**Effective electron mass and band gap in crystals that contain cadmium, computed values**

The table lists effective electron mass and band gap for 16 crystals that contain cadmium, all calculated at the PBE+D3(BJ) level with CP2K. Before these calculations, all structures had been relaxed using PBEsol.

```
crystal,structure,electron mass (mₑ),band gap (eV)
Cs2CdTe2O6,R-3m,2.053,3.5
Cs2CdS2O6,R-3m,0.577,3.3
ZnCdC2O6,R32,0.707,3.3
CdSe2O5,C2/c,0.857,3.0
Mg3CdH6F2,Amm2,0.476,2.8
Mg3CdH8,Cmmm,0.366,2.2
Cd2As2O7,C2/m,0.272,1.7
ZnCdSn2O4,Pmm2,0.409,1.2
Cd4SiSnO8,I-4,0.233,1.0
Mg2Cd2HgS5,R3m,0.144,0.9
Zn2Cd4Se3S3,Pc,0.101,0.9
Zn2Cd4Se3S3,Pm,0.100,0.9
MgZn3CdO5,Cm,0.161,0.8
Zn2CdTeSe2,P3m1,0.077,0.6
Mg2Cd2HgSe5,R3m,0.067,0.5
MgZnCd3O5,Cm,0.092,0.3
```

The band gap ranges from 0.3 eV for MgZnCd3O5 to 3.5 eV for Cs2CdTe2O6. A larger band gap tends to come with a larger effective electron mass in this set. Zn2Cd4Se3S3 (Pc) and MgZn3CdO5 go against this: Zn2Cd4Se3S3 (Pc) has the larger band gap (0.9 eV against 0.8 eV), yet its effective electron mass is smaller, 0.101 mₑ against 0.161 mₑ.

As a rule, PBE+D3(BJ) underestimates band gaps compared with measurement. Calculations of this kind do not show whether all of these crystals can be made. Some exist only on paper.